We calculated the degree of spin polarisation near the Fermi level and mean nearest-neighbour distance of 9 crystals that contain thulium with r2SCAN, using VASP 6.6.1, and collected the results in this table.

```
crystal     structure  degree of spin polarisation (%)  mean nearest-neighbour distance (Å)
TmNiP    half-Heusler                             95.9                                2.547
TmNiAs   half-Heusler                             95.0                                2.607
TmNiSb   half-Heusler                             93.4                                2.728
TmNiBi   half-Heusler                             92.5                                2.788
TmP         rock salt                             91.6                                2.807
TmAs        rock salt                             90.1                                2.892
TmHg        CsCl type                             87.9                                3.194
TmSb        rock salt                             86.8                                3.104
TmAl3      Cu3Au type                             83.7                                2.969
```

The mean nearest-neighbour distance ranges from 2.547 Å for TmNiP up to 3.194 Å for TmHg. Crystals with a higher degree of spin polarisation near the Fermi level tend to have a smaller mean nearest-neighbour distance. Not every pair fits. The degree of spin polarisation near the Fermi level of TmHg is higher than that of TmAl3 (87.9 % against 83.7 %), and still the mean nearest-neighbour distance of TmHg is larger (3.194 Å against 2.969 Å).